Mean nearest-neighbour distance, formation energy, elastic constant C11 and bulk modulus for crystals that contain aluminium

Here is what I got for 10 crystals that contain aluminium. The table lists their mean nearest-neighbour distance, formation energy, elastic constant C11 and bulk modulus, all calculated with PET-OMat-S in UPET.

```
crystal        structure  mean nearest-neighbour distance (Å)  formation energy (eV/atom)  C11 (GPa)  bulk modulus (GPa)
AlRhRu              I4mm                                 2.58                      −0.404     311.85               207.4
VAlC2             P6_3mc                                 1.91                       0.118     273.99               156.6
AlCuAg      half-Heusler                                 2.56                       0.100      94.02                86.0
ScAl2Ga3N6          P31m                                 1.94                      −1.010     306.88               169.0
Al2Pt             I4/mmm                                 2.58                      −0.712     166.36               144.5
Nb6AlIn             Pm-3                                 2.65                      −0.079     192.13               141.5
Al4Sn               R-3m                                 2.87                       0.130      86.85                58.1
Ta5Al2C3            R-3m                                 2.32                      −0.582     354.76               204.7
TiAl2Ag              R3m                                 2.81                      −0.070     140.93                92.2
Al2GaP3             P3m1                                 2.38                      −0.559     153.03                79.8
```

- As a rough trend, the entries with a higher bulk modulus also have a higher elastic constant C11.
- One case that doesn't fit is AlRhRu compared with Ta5Al2C3. The bulk modulus of AlRhRu is 207.4 GPa and that of Ta5Al2C3 is 204.7 GPa, but the elastic constant C11 of AlRhRu (311.85 GPa) is lower than the 354.76 GPa of Ta5Al2C3.
- The bulk modulus ranges from 58.1 GPa for Al4Sn up to 207.4 GPa for AlRhRu.